**A table of ionisation energy, electron affinity and minimum direct gap for films that contain oxygen**

The table below lists the ionisation energy, electron affinity and minimum direct gap of 7 films that contain oxygen. All values were calculated with PBEsol using Quantum ESPRESSO. Before these calculations, the structures had been relaxed with another method, r2SCAN.

| crystal | crystal structure | film | ionisation energy (eV) | electron affinity (eV) | minimum direct gap (eV) |
|---|---|---|---|---|---|
| Al2O3(100) | C2/m | 17.4 Å | 6.8 | 2.422 | 4.611 |
| NaCNO(11-20) | R3m | 5.2 Å | 6.0 | 1.548 | 4.434 |
| Li2O(111) | antifluorite | 13.2 Å | 4.0 | 0.911 | 3.055 |
| TiO2(010) | Pbcn | 5.6 Å | 7.4 | 4.616 | 2.810 |
| NaNO2(110) | Imm2 | 15.2 Å | 5.7 | 3.329 | 2.393 |
| SiO2(110) | C222_1 | 13.2 Å | 6.3 | 4.537 | 1.791 |
| HfSiO4(010) | Cmmm | 16.4 Å | 7.0 | 5.504 | 1.513 |

Among the crystals in the table, Al2O3(100) has the largest minimum direct gap (4.611 eV), and HfSiO4(010) has the smallest minimum direct gap (1.513 eV). If we compare the minimum direct gap with the electron affinity, we see a general tendency for a larger minimum direct gap to come with a smaller electron affinity. An exception is Al2O3(100). Its minimum direct gap (4.611 eV) is larger than that of Li2O(111) (3.055 eV), while its electron affinity (2.422 eV) is larger than that of Li2O(111) (0.911 eV).